## Comparing crystals that contain titanium by phonon-limited resistivity at 300 K, c-axis Drude plasma energy and density of states near the Fermi level

The table brings together 13 crystals that contain titanium and their phonon-limited resistivity at 300 K, c-axis Drude plasma energy and density of states near the Fermi level, every figure the result of a calculation with PBEsol, run in the unnamed code.

| crystal | structure | resistivity from phonons at 300 K (μΩ cm) | c-axis Drude plasma energy (eV) | DOS within 0.2 eV of the Fermi level (states/eV per atom) |
|---|---|---|---|---|
| TiTa2N3 | P-6m2 | 28.43 | 1.7 | 0.433 |
| TiNbAlW | P4mm | 41.72 | 2.5 | 0.562 |
| TiNbCu | P4/nmm | 23.92 | 3.7 | 0.873 |
| Hf2TiC2N | P-3m1 | 11.06 | 3.9 | 0.181 |
| ZrTiN2 | R3m | 26.62 | 4.1 | 0.407 |
| Ti2CN | R3m | 16.75 | 4.3 | 0.407 |
| Zr2TiAl | P4/mmm | 51.50 | 4.5 | 1.050 |
| Ti2NbCN2 | P3m1 | 23.54 | 6.3 | 0.376 |
| ZrTiCN | R3m | 14.07 | 6.3 | 0.299 |
| Ti2Mo | P-3m1 | 40.13 | 6.3 | 1.266 |
| TiTa2C3 | P-3m1 | 15.51 | 6.8 | 0.301 |
| HfTiN2 | R-3m | 16.77 | 6.8 | 0.387 |
| ZrTi2N3 | P-3m1 | 16.26 | 7.4 | 0.355 |

Where the phonon-limited resistivity at 300 K is higher, the density of states near the Fermi level is usually higher as well. The comparison of TiTa2N3 with TiNbCu goes against the trend. With 28.43 μΩ cm to 23.92 μΩ cm, TiTa2N3 has the higher phonon-limited resistivity at 300 K, but with 0.433 states/eV per atom to 0.873 states/eV per atom, its density of states near the Fermi level is the lower of the two. The phonon-limited resistivity at 300 K spans the range from 11.06 μΩ cm for Hf2TiC2N to 51.50 μΩ cm for Zr2TiAl.